The following 9 point defects in crystals that contain zinc were calculated with PBE. The program was VASP. The table shows their maximum shift of a host atom and gap between filled and empty levels.

```
crystal,crystal structure,defect,max. shift of a host atom (Å),gap between filled and empty levels (eV)
ZnTe,Imm2,"Zn vacancy, −3% biaxial strain in the (110) plane, cell of 31 atoms",0.258,0.00
Zn3TeSeS,P3m1,"Te interstitial, cell of 37 atoms",1.629,0.46
MgZnO2,R-3m,"Zn-on-Mg antisite, −1.6% biaxial strain in the (0001) plane, cell of 28 atoms",0.031,2.21
CdZnS2,R3m,"H interstitial, cell of 29 atoms",0.503,0.00
ZnS,R3m,"Zn vacancy (site 5 of 5), cell of 29 atoms",0.074,0.00
MgZnAl4O8,F-43m,"O vacancy (next to 3 Al and 1 Mg), cell of 27 atoms",0.182,2.30
ZnSe,zinc blende,"Se interstitial, cell of 33 atoms",1.212,0.86
LaZnPO,Pmmn,"P vacancy, +0.5% biaxial strain in the (100) plane, cell of 31 atoms",0.261,0.00
ZnGa2O4,spinel,"Zn vacancy, cell of 27 atoms",0.126,0.00
```

Among these crystals, the maximum shift of a host atom of the Te interstitial in Zn3TeSeS is largest, namely 1.629 Å. That of the Zn-on-Mg antisite in MgZnO2 is smallest, namely 0.031 Å. For these crystals, the maximum shift of a host atom and the gap between filled and empty levels appear to be unrelated. The 4 crystals that contain oxygen have a mean maximum shift of a host atom of 0.150 Å. For the others, the mean is 0.735 Å.